### Results for crystals of three elements: density and mean nearest-neighbour distance

The table below lists the density and mean nearest-neighbour distance of 10 crystals of three elements, as calculated with PET-MAD-S 1.6 in UPET. Unlike the other columns, the mean atomic mass comes from the formula of each crystal rather than from the calculations.

```
crystal	density (g/cm³)	mean nearest-neighbour distance (Å)	mean atomic mass (u)
Lu2ScIn9 (P-3m1)	8.530	3.1792	119
Nb2WMo (Pmm2)	11.412	2.7691	116
ZrVW (Imma)	10.232	2.7986	109
CsW3Cl9 (P-3)	4.903	2.5148	77
Mg5Cd3Se8 (P222)	4.161	2.5895	68
ZnCd2S3 (P3m1)	4.580	2.4348	64
Ni6Si2B (P-62m)	7.720	2.2146	47
Li2PbO3 (C2/c)	6.953	2.1470	45
LaAlO3 (R-3c)	6.577	2.0268	43
Mg5ZnO6 (P31m)	3.320	1.9681	24
```

For most pairs of crystals in the table, the one whose mean atomic mass is higher also has the larger mean nearest-neighbour distance. A counterexample appears with Nb2WMo and ZrVW: with 116 u against 109 u, Nb2WMo has the higher mean atomic mass, and still its mean nearest-neighbour distance is smaller, at 2.7691 Å compared with 2.7986 Å.